Entries: 6 crystals that contain arsenic. For each, minimum direct gap, Poisson's ratio, transverse speed of sound and longitudinal speed of sound as calculated with r2SCAN (GPAW 26.7.0).

| crystal | minimum direct gap (eV) | Poisson's ratio | transverse speed of sound (km/s) | longitudinal speed of sound (km/s) |
|---|---|---|---|---|
| AlGaSbAs (Pmm2) | 0.7 | 0.2467 | 2.869 | 4.95 |
| Al2AsP (Pmn2_1) | 1.8 | 0.2576 | 3.968 | 6.94 |
| GaInAs2 (I-42d) | 0.5 | 0.2626 | 2.607 | 4.59 |
| In2AsP (Pmn2_1) | 0.5 | 0.2857 | 2.488 | 4.54 |
| B2AsP (P-4m2) | 1.5 | 0.1296 | 6.064 | 9.30 |
| BeSiAs2 (I-42d) | 1.3 | 0.2000 | 3.944 | 6.44 |

In most rows a higher longitudinal speed of sound goes with a larger minimum direct gap. Counterexample: longitudinal speed of sound of B2AsP is higher than that of Al2AsP (9.30 km/s, 6.94 km/s), yet the minimum direct gap of B2AsP is smaller (1.5 eV, 1.8 eV).